Point defects in crystals that contain niobium, outward shift of the neighbours and maximum shift of a host atom

The table lists outward shift of the neighbours and maximum shift of a host atom for 21 point defects in crystals that contain niobium, all calculated with PBEsol in VASP.

```
crystal,crystal structure,defect,mean outward shift of neighbours (Å),max. shift of a host atom (Å)
TiNbC2,R-3m,"C vacancy, cell of 27 atoms",0.089,0.10
HfTaNb2N4,P3m1,"Ta-on-Hf antisite, cell of 32 atoms",-0.022,0.02
NbWSi4,Cmmm,"Nb vacancy, cell of 35 atoms",-0.078,0.13
Hf3TiNbC5,R3m,"Hf vacancy (site 3 of 3), cell of 29 atoms",0.104,0.12
Ti3NbC2,Imm2,"Nb vacancy, cell of 23 atoms",0.025,0.09
TiNbCN,I-4m2,"N vacancy (next to 2 Nb and 4 Ti), cell of 31 atoms",0.070,0.10
Ta2Nb3N5,P-6m2,"Ta vacancy, cell of 39 atoms",0.075,0.15
Ta2Nb4C3,C2/m,"Nb vacancy (site 2 of 2), cell of 26 atoms",0.063,0.07
TiNbAlC,P-3m1,"Nb-on-Ti antisite, cell of 32 atoms",0.018,0.03
BaSrNb2O6,Fm-3m,"Nb vacancy, cell of 29 atoms",0.143,0.46
NbP2,C2/m,"P vacancy (4-fold site), cell of 35 atoms",-0.193,0.20
TaNbN,P3m1,"Ta vacancy, cell of 26 atoms",0.058,0.07
Nb2CN,P-3m1,"C-on-N antisite, +2% biaxial strain in the (0001) plane, cell of 36 atoms",-0.009,0.02
Ta3Nb,Fm-3m,"Ta-on-Nb antisite, cell of 32 atoms",0.008,0.02
TaNbP4,Cm,"P-on-Ta antisite, cell of 36 atoms",0.045,0.16
Y2TaNbO8,C2,"Nb-on-Y antisite (site 2 of 2), cell of 24 atoms",-0.099,0.14
Nb3CN2,Immm,"C-on-N antisite, cell of 30 atoms",-0.048,0.07
TiNbCo4,F-43m,"Ti-on-Co antisite, cell of 24 atoms",0.013,0.10
Li2TaNbO6,R3,"Nb-on-Li antisite (site 1 of 2), cell of 40 atoms",-0.008,0.22
TaNbN2,P-6m2,"Ta-on-Nb antisite, cell of 36 atoms",-0.009,0.01
Ti3NbCo8,P-4m2,"Ti vacancy (next to 12 Co, 2 Nb and 2 Ti), cell of 23 atoms",-0.033,0.27
```

Of all entries, the Nb vacancy in BaSrNb2O6 shows the largest outward shift of the neighbours (0.143 Å) and the P vacancy in NbP2 the smallest (−0.193 Å). The maximum shift of a host atom does not follow the outward shift of the neighbours in any obvious way across these crystals.